Computed mean nearest-neighbour distance, work function and density of states near the Fermi level across films with (11-20) faces that contain silver

The values below are mean nearest-neighbour distance, work function and density of states near the Fermi level of 6 films with (11-20) faces that contain silver, computed with LDA as implemented in VASP 6.6.1.

```json
[
  {"crystal": "Ag2F(11-20)", "crystal structure": "CdI2 type", "film": "4.3 Å", "mean nearest-neighbour distance (Å)": 2.36, "work function (eV)": 4.8, "DOS within 0.2 eV of the Fermi level (states/eV per atom)": 0.24},
  {"crystal": "AgAuSeS(11-20)", "crystal structure": "R3m", "film": "4.0 Å", "mean nearest-neighbour distance (Å)": 2.37, "work function (eV)": 5.9, "DOS within 0.2 eV of the Fermi level (states/eV per atom)": 0.35},
  {"crystal": "Li3Ag2(11-20)", "crystal structure": "–", "film": "8 Å, Ag at the surface", "mean nearest-neighbour distance (Å)": 2.55, "work function (eV)": 4.3, "DOS within 0.2 eV of the Fermi level (states/eV per atom)": 0.35},
  {"crystal": "MgAg(11-20)", "crystal structure": "R-3m", "film": "8.9 Å", "mean nearest-neighbour distance (Å)": 2.76, "work function (eV)": 3.6, "DOS within 0.2 eV of the Fermi level (states/eV per atom)": 0.37},
  {"crystal": "SrCuAgSi(11-20)", "crystal structure": "R3m", "film": "6.3 Å", "mean nearest-neighbour distance (Å)": 2.52, "work function (eV)": 2.8, "DOS within 0.2 eV of the Fermi level (states/eV per atom)": 0.47},
  {"crystal": "CoAg(11-20)", "crystal structure": "WC type", "film": "7.9 Å", "mean nearest-neighbour distance (Å)": 2.40, "work function (eV)": 4.6, "DOS within 0.2 eV of the Fermi level (states/eV per atom)": 1.06}
]
```

Of all entries, MgAg(11-20) has the largest mean nearest-neighbour distance, 2.76 Å, and Ag2F(11-20) the smallest, 2.36 Å. The work function generally runs against the mean nearest-neighbour distance: a larger mean nearest-neighbour distance mostly comes with a smaller work function. Compare AgAuSeS(11-20) and Ag2F(11-20): the mean nearest-neighbour distance is 2.37 Å for AgAuSeS(11-20) and 2.36 Å for Ag2F(11-20), yet the work function of AgAuSeS(11-20), 5.9 eV, is larger than that of Ag2F(11-20), 4.8 eV.